Below are the volume per atom, elastic constant C44, Debye temperature and elastic constant C12 of 8 crystals that contain chromium. None of these numbers are measured. They come from MACE-MPA-0 calculations done in MACE 0.3.16.

\begin{tabular}{lrrrr}
\hline
crystal & volume per atom (Å³) & C44 (GPa) & elastic Debye temperature (K) & C12 (GPa) \\
\hline
NbCrMo2N4 (P-3m1) & 9.88 & 152 & 707.41 & 262.24 \\
ZrCr4N5 (R-3m) & 9.45 & 103 & 560.96 & 151.37 \\
Cr3InN (Pm-3m) & 12.14 & 71 & 422.77 & 81.06 \\
TiCrC (P3m1) & 11.20 & 70 & 583.44 & 95.16 \\
Cr4CN3 (Pm-3m) & 8.20 & 69 & 644.54 & 98.16 \\
CrH2 (fluorite) & 5.77 & 64 & 684.06 & 47.71 \\
Cr3GaN (Pm-3m) & 11.18 & 60 & 486.02 & 140.16 \\
CrPtSb2 (P-3m1) & 20.80 & 37 & 226.14 & 74.23 \\
\hline
\end{tabular}

On the whole, the Debye temperature goes down as the volume per atom goes up: where the volume per atom is larger, the Debye temperature is usually lower. NbCrMo2N4 and Cr4CN3 are a case where the trend breaks. Although NbCrMo2N4 has the larger volume per atom, at 9.88 Å³ versus 8.20 Å³, its Debye temperature is higher, at 707.41 K versus 644.54 K. The volume per atom is largest for CrPtSb2, with 20.80 Å³, and smallest for CrH2, with 5.77 Å³.